Crystals that contain gold: calculated transverse speed of sound, formation energy and maximum zone-centre phonon frequency without LO shift

The transverse speed of sound, formation energy and maximum zone-centre phonon frequency without LO shift of 14 crystals that contain gold were obtained from MACE-MPA-0 calculations performed with MACE 0.3.16 and are collected in the table. The mean atomic mass is not a result of the calculations but follows directly from the chemical formula.

```
crystal             mean atomic mass (u)  transverse speed of sound (km/s)  formation energy (eV/atom)  max. phonon at Γ, no LO shift (cm⁻¹)
AlGa3Au4O8 (P-3m1)                 72.00                               2.4                      −1.455                                   615
GaInAu2O4 (C2/m)                   80.31                               2.0                      −1.172                                   541
Au2PtSnO4 (P-3m1)                  96.47                               1.2                      −0.622                                   493
MgBe4Au3 (R3)                      81.41                               1.6                      −0.101                                   443
NbAu (P4/nmm)                     144.94                               1.6                      −0.072                                   202
CuAu3Sn4 (C2/m)                   141.16                               1.3                      −0.148                                   179
FeAu3 (C2/m)                      161.69                               1.4                       0.136                                   172
AgAu3Sn4 (Pmma)                   146.70                               1.1                      −0.131                                   162
CuAu7 (Fm-3m)                     180.29                               1.1                       0.007                                   151
In8AuPd (C222)                    122.20                               0.9                      −0.167                                   141
Ni2AuSb (Heusler)                 109.03                               0.8                      −0.029                                   138
GaAuTeSe (P4/mmm)                 118.32                               1.8                      −0.180                                   135
In3AgAu (C2)                      129.86                               0.9                      −0.076                                   132
In4AuPdSb4 (C222)                 124.97                               1.1                      −0.125                                   124
```

The transverse speed of sound and the maximum zone-centre phonon frequency without LO shift are found to rise together in most cases. GaAuTeSe goes against this: its transverse speed of sound is higher than that of Au2PtSnO4 (1.8 km/s against 1.2 km/s), yet its maximum zone-centre phonon frequency without LO shift is lower (135 cm⁻¹ against 493 cm⁻¹). A mean maximum zone-centre phonon frequency without LO shift of 550 cm⁻¹ is obtained for the 3 crystals that contain oxygen, compared with 180 cm⁻¹ for the rest. The highest maximum zone-centre phonon frequency without LO shift in the table is found for AlGa3Au4O8 (615 cm⁻¹), and the lowest for In4AuPdSb4 (124 cm⁻¹).

No conclusion on whether each of these crystals can be made is drawn from calculations of this kind. Some exist only on paper.